For 7 crystals that contain gold, the table gives the Debye temperature and shear modulus. The values come from calculations with optB88-vdW, carried out in CP2K.

```
crystal,elastic Debye temperature (K),shear modulus (GPa)
AuSi (NiAs type),157,15.1
CaCdAu2 (Heusler),158,18.0
LiAu2 (CdI2 type),171,22.6
AuPt (P4/mmm),172,32.8
AuSnAs (C2),188,23.3
Sc2AgAu (Heusler),252,34.6
Ti3AuC (Pm-3m),487,104.2
```

Among these crystals, Ti3AuC reaches the highest Debye temperature. The crystal with the lowest Debye temperature is AuSi. Crystals with a higher Debye temperature tend to have a higher shear modulus as well. The tendency does not hold for AuSnAs and AuPt. Although the Debye temperature is higher for AuSnAs, at 188 K compared with 172 K, its shear modulus of 23.3 GPa is lower than the 32.8 GPa of AuPt.